# A table of computed surface energy and mean nearest-neighbour distance for films that contain copper

The table lists 13 films that contain copper with their surface energy and mean nearest-neighbour distance. We calculated these values with PBEsol, using Quantum ESPRESSO 7.5.

| crystal | crystal structure | film | surface energy (J/m²) | mean nearest-neighbour distance (Å) |
|---|---|---|---|---|
| NiCu(10-10) | R-3m | 3.6 Å | 2.36 | 2.382 |
| NiCu2(100) | Immm | 6.2 Å | 2.21 | 2.417 |
| AlNiCu(100) | I4mm | 7.3 Å | 2.15 | 2.426 |
| CuAu2Pt3(100) | C2/m | 8.5 Å | 1.91 | 2.656 |
| Al2CoCu(110) | P4/mmm | 4.0 Å | 1.86 | 2.472 |
| Cu3Pd(111) | Cu3Au type | 6.3 Å | 1.65 | 2.546 |
| AlNiCuAg(110) | P4mm | 4.1 Å | 1.50 | 2.459 |
| Ga2Cu(001) | P4/mmm | 5.8 Å | 1.03 | 2.616 |
| SrNiCuAs2(100) | I-4m2 | 4.1 Å | 0.88 | 2.453 |
| SrCuSb(11-20) | P6_3/mmc | 8.9 Å | 0.87 | 2.727 |
| Sr4CoCuN4(100) | C2/m | 6.2 Å | 0.68 | 2.092 |
| CuAsS(010) | Pnma | 7.5 Å | 0.51 | 2.231 |
| GaCuSO(11-20) | P3m1 | 6.9 Å | 0.03 | 2.024 |

- We find no clear trend between the mean nearest-neighbour distance and the surface energy.
- SrCuSb(11-20) has the largest mean nearest-neighbour distance in the table, at 2.727 Å. GaCuSO(11-20) has the smallest, at 2.024 Å.
- A similar mean nearest-neighbour distance does not imply a similar surface energy here. AlNiCu(100) and SrNiCuAs2(100) have mean nearest-neighbour distances of 2.426 Å and 2.453 Å but surface energies of 2.15 J/m² and 0.88 J/m².